### Computed linear thermal expansion coefficient at 300 K, transverse speed of sound and elastic constant C13 for a set of crystals of space group R-3m

Listed below are the linear thermal expansion coefficient at 300 K, transverse speed of sound and elastic constant C13 of 13 crystals of space group R-3m, each computed at the PBEsol level with VASP.

```
crystal   linear thermal expansion at 300 K (×10⁻⁶/K)  transverse speed of sound (km/s)  C13 (GPa)
CuPt                                             9.87                               2.4        144
YScIn2N4                                         9.55                               3.7         98
Al3Cu                                           18.83                               3.1         85
GaAlN2                                           8.81                               5.5         77
MgCN2                                           10.82                               3.2         62
CdSnSe2                                         19.87                               1.9         50
AgBiTe2                                         18.66                               1.6         49
RbTlO2                                          15.32                               1.9         46
SnPbSe2                                         19.11                               2.1         43
TlBiS2                                          19.26                               1.8         35
SnP3                                            10.10                               2.6         35
NaLaO2                                          19.24                               2.6         32
LiBiSe2                                         23.96                               1.9         25
```

When the crystals were compared pairwise, the one with the larger linear thermal expansion coefficient at 300 K usually had the lower elastic constant C13. The trend was broken by CdSnSe2 and SnP3: although the linear thermal expansion coefficient at 300 K was larger for CdSnSe2 (19.87 ×10⁻⁶/K) than for SnP3 (10.10 ×10⁻⁶/K), the elastic constant C13 of CdSnSe2 was higher, at 50 GPa against 35 GPa. The elastic constant C13 was highest for CuPt (144 GPa) and lowest for LiBiSe2 (25 GPa). The 3 crystals that contain bismuth had a mean elastic constant C13 of 36 GPa, compared with 67 GPa for the remainder.